### Substitution energy and maximum gap near the Fermi level across antimony-doped crystals

Here we have 15 antimony-doped crystals, and the table gives their substitution energy and maximum gap near the Fermi level as we calculate them with r2SCAN+D3(BJ) in VASP 6.6.1.

\begin{tabular}{lrrrr}
\hline
crystal & crystal structure & defect & substitution energy (eV) & max. gap near the Fermi level (eV) \\
\hline
SiS2 & P2\_1/c & Sb-doped, cell of 36 atoms & 2.7 & 1.71 \\
GaS & R-3m & Sb-doped, cell of 52 atoms & 2.8 & 1.67 \\
BiS2 & C2/m & Sb-doped, cell of 36 atoms & 0.3 & 1.32 \\
Ga2SeS & R3m & Sb-doped, cell of 28 atoms & 2.2 & 1.09 \\
WMoSe4 & P-6m2 & Sb-doped, cell of 24 atoms & 4.6 & 0.92 \\
ZrHfS4 & P2/m & Sb-doped, cell of 24 atoms & 5.3 & 0.90 \\
MoS2 & R3m & Sb-doped, cell of 48 atoms & 2.5 & 0.88 \\
HfSe2 & CdI2 type & Sb-doped, cell of 27 atoms & 4.5 & 0.85 \\
MoTe4Br & P-1 & Sb-doped, cell of 24 atoms & 0.9 & 0.75 \\
W3MoSe8 & P-6m2 & Sb-doped, cell of 36 atoms & 2.4 & 0.74 \\
WTeSe & P6\_3mc & Sb-doped, cell of 24 atoms & 2.1 & 0.68 \\
GeBiTe3 & P-31m & Sb-doped, cell of 30 atoms & 0.4 & 0.64 \\
In2SeS & R3m & Sb-doped, cell of 32 atoms & 2.4 & 0.55 \\
Bi2Se3 & R-3m & Sb-doped, cell of 35 atoms & 1.5 & 0.39 \\
TiSnSe2S2 & P3m1 & Sb-doped, cell of 24 atoms & 3.5 & 0.32 \\
\hline
\end{tabular}

In this table, substitution energy and maximum gap near the Fermi level don't track each other in any clear way. Averaging the maximum gap near the Fermi level over the 8 crystals that contain selenium gives 0.69 eV. Over the remaining crystals it gives 1.12 eV. If we scan the maximum gap near the Fermi level column, Sb-doped SiS2 comes out on top and Sb-doped TiSnSe2S2 ends up at the bottom.